# Worked example: volume per atom and Fermi velocity of crystals that contain silicon

Using ABINIT with PBE, volume per atom and Fermi velocity were computed for 10 crystals that contain silicon, and these values make up the table below.

```
crystal     structure  volume per atom (Å³)  mean Fermi velocity (×10⁵ m/s)
SiSn        CsCl type                 21.63                          13.126
Si2Sn          P6/mmm                 20.38                          10.873
PtSi         wurtzite                 19.74                           9.184
BaSi2       CdI2 type                 25.71                           5.755
BaSi2          P6/mmm                 25.61                           5.468
TiTaSi2          Cmmm                 15.37                           4.644
MoSi2        fluorite                 16.77                           4.092
TiMoSi2         P-6m2                 14.99                           3.939
NbRuSi   half-Heusler                 17.21                           3.073
Os3Si           Fm-3m                 14.15                           2.721
```

As a rule, though not without exceptions, a larger volume per atom goes together with a higher Fermi velocity in this table. Compare BaSi2 (CdI2 type) with SiSn. With 25.71 Å³ against 21.63 Å³, BaSi2 (CdI2 type) has the larger volume per atom, and still its Fermi velocity is lower: 5.755 ×10⁵ m/s against 13.126 ×10⁵ m/s. Reading down the column, SiSn has the highest Fermi velocity, 13.126 ×10⁵ m/s, and Os3Si the lowest, 2.721 ×10⁵ m/s.